## Computed Sommerfeld coefficient and quasiparticle mass enhancement across crystals that contain calcium

For 8 crystals that contain calcium, the Sommerfeld coefficient and quasiparticle mass enhancement were calculated in w2dynamics at the PBEsol+DMFT level and are listed below. Prior to the calculations, each structure was relaxed with PBEsol. The DMFT results are for the paramagnetic state at 600 K. As a caveat, a calculation of this type cannot confirm that all of these crystals can be made. Some are known only on paper.

```
crystal,Sommerfeld coefficient γ (mJ/(K²·mol of atoms)),mass enhancement
CaCoNiSn2 (I-4m2),3.681,1.6
CaCo2Si2 (I4/mmm),1.097,1.2
CaMoO3 (I4/mcm),1.867,1.6
CaCoNiSi2 (I-4m2),2.317,1.3
CaRh2O6 (P-31m),3.726,1.3
CaCoNiGe2 (I-4m2),2.939,1.4
CaCo2O6 (P-31m),9.583,2.8
CaMn2P2 (P-3m1),12.781,3.7
```

At the top of the Sommerfeld coefficient range sits CaMn2P2 with 12.781 mJ/(K²·mol of atoms). At the bottom is CaCo2Si2 with 1.097 mJ/(K²·mol of atoms). Crystals with a larger Sommerfeld coefficient mostly have a larger quasiparticle mass enhancement as well, though not in every case. Against the tendency, CaRh2O6 shows a larger Sommerfeld coefficient than CaMoO3 (3.726 mJ/(K²·mol of atoms) vs. 1.867 mJ/(K²·mol of atoms)), while its quasiparticle mass enhancement is smaller (1.3 vs. 1.6). Along the series CaCoNiSi2 2.317 mJ/(K²·mol of atoms), CaCoNiGe2 2.939 mJ/(K²·mol of atoms), CaCoNiSn2 3.681 mJ/(K²·mol of atoms), one element moves down its group and the Sommerfeld coefficient rises at each step.